The following table contains calculated densities of states near the Fermi level for 7 crystals of space group Pmn2_1 that contain germanium. The calculations were done with WC in GPAW 26.7.0. Prior to these calculations, the crystal structures were relaxed with PBE. The mean atomic mass in the table is not a result of the calculations but follows directly from the chemical formula.

| crystal | DOS within 0.2 eV of the Fermi level (states/eV per atom) | mean atomic mass (u) |
|---|---|---|
| Ru2SiGe | 0.75 | 76 |
| Co2SiGe | 0.58 | 55 |
| CoCuSiGe | 0.37 | 56 |
| Pd2SiGe | 0.31 | 78 |
| Pt2SiGe | 0.25 | 123 |
| NiIrSiGe | 0.19 | 88 |
| Si2GeC | 0.11 | 35 |

The density of states near the Fermi level and the mean atomic mass do not appear to be related in any clear way here.